# Ionisation energy, minimum direct gap and electron affinity across films with (11-20) faces

For each of 8 films with (11-20) faces, we calculated the ionisation energy, minimum direct gap and electron affinity with HSEsol, using VASP. The structures were not relaxed with the method used for these calculations. They come from an earlier relaxation with PBE.

```
crystal          crystal structure             film  ionisation energy (eV)  minimum direct gap (eV)  electron affinity (eV)
SiGe(11-20)                  P-3m1  5.9 Å, H-capped                     5.5                      3.0                     3.0
Al2InP3(11-20)                P3m1            8.0 Å                     6.1                      2.3                     4.0
AlB2P3(11-20)                 P3m1            3.4 Å                     6.2                      2.3                     3.9
AlIn2As3(11-20)               P3m1            4.3 Å                     5.8                      2.4                     3.5
Mg3SeO2(11-20)               P-3m1            9.9 Å                     4.4                      0.6                     3.7
GaAlAs2(11-20)                 R3m            6.1 Å                     5.7                      1.1                     4.8
ZnCdTe2(11-20)                P3m1            9.0 Å                     6.0                      2.5                     3.5
MgAlGaO4(11-20)                R3m            7.9 Å                     7.0                      3.9                     3.1
```

Crystals with a larger electron affinity tend to have a smaller minimum direct gap, though not without exceptions. The trend has exceptions. Al2InP3(11-20) has a larger electron affinity than Mg3SeO2(11-20) (4.0 eV against 3.7 eV), yet its minimum direct gap, 2.3 eV, is larger than that of Mg3SeO2(11-20), 0.6 eV.